The following table reports calculated values of the mean nearest-neighbour distance and work function for 13 films that contain nitrogen, obtained at the PBE level in the unnamed code.

| crystal | crystal structure | film | mean nearest-neighbour distance (Å) | work function (eV) |
|---|---|---|---|---|
| HfN(001) | rock salt | 20.4 Å | 2.232 | 2.293 |
| Sr4In2PN(010) | Amm2 | 7.9 Å | 2.714 | 2.851 |
| Ti2AlN(11-20) | P6_3/mmc | 7.5 Å | 2.205 | 3.339 |
| ZrN(10-10) | – | 8 Å, Zr at the surface | 2.243 | 3.415 |
| Hf2CN(010) | C2/m | 4.9 Å | 2.233 | 3.517 |
| HfVN2(001) | Pmmn | 15.3 Å | 2.133 | 3.655 |
| Ti3CN2(10-10) | P-3m1 | 5.2 Å | 1.934 | 3.799 |
| Nb2V2CN3(010) | Cm | 4.6 Å | 2.004 | 3.950 |
| TiNb3N4(100) | Imm2 | 7.4 Å | 2.109 | 3.976 |
| ZrHf2Ta3N6(10-10) | P-62m | 9.2 Å | 2.139 | 4.068 |
| VRuN(100) | I-4m2 | 6.1 Å | 2.024 | 4.213 |
| TaWN2(100) | Imm2 | 7.3 Å | 2.132 | 4.558 |
| Ta6CN5(010) | Amm2 | 13.7 Å | 2.054 | 4.574 |

- On the whole, the work function and the mean nearest-neighbour distance move in opposite directions: where the work function is larger, the mean nearest-neighbour distance is usually smaller.
- One pair that goes against it is TaWN2(100) and Ti3CN2(10-10). Although TaWN2(100) has the larger work function, 4.558 eV compared with 3.799 eV, its mean nearest-neighbour distance of 2.132 Å is larger than the 1.934 Å of Ti3CN2(10-10).
- A mean work function of 4.400 eV is found for the 3 crystals that contain tantalum, whereas the others reach an average of 3.501 eV.